The table below lists the volume per atom and density of 18 crystals of two elements, all of which were calculated with CHGNet 0.3.0 in the chgnet package.

```
crystal     structure  volume per atom (Å³)  density (g/cm³)
NiPt3      Cu3Au type                  14.7             18.2
Ir3Ru4           P3m1                  14.2             16.4
PdPt           P4/mmm                  15.6             16.1
Ta2N            P-31m                  13.5             15.5
Hf2Pd          I4/mmm                  19.6             13.1
RhBi        NiAs type                  21.5             12.0
RuGe            P2_13                  14.5             10.0
Ag3Sn          I4/mmm                  19.5              9.4
VRu         CsCl type                  13.7              9.2
MnGa           P4/mmm                  13.6              7.6
CuSn4            Ccce                  24.8              7.2
VN            WC type                   8.6              6.3
MgAg        CsCl type                  18.6              5.9
PdF2           rutile                  13.8              5.8
Sn3N4          P6_3/m                  17.4              5.6
Nb2O5            C2/c                  12.9              4.9
AlN       zinc blende                  10.6              3.2
Li2S     antifluorite                  15.4              1.6
```

The largest volume per atom in the table belongs to CuSn4 (24.8 Å³), and the smallest to VN (8.6 Å³). The volume per atom and the density do not appear to be connected in any clear way for these crystals. Dividing the mean atomic mass by the volume per atom gives the density of a crystal, and if these are in u and Å³ respectively, multiplying by 1.6605 yields the value in g/cm³. The density of NiPt3 and of RuGe differs clearly (18.2 g/cm³ and 10.0 g/cm³) even though their volume per atom is nearly identical (14.7 Å³ and 14.5 Å³). If we group together the 3 crystals that contain tin, their mean volume per atom comes to 20.6 Å³, while the other crystals average 14.7 Å³.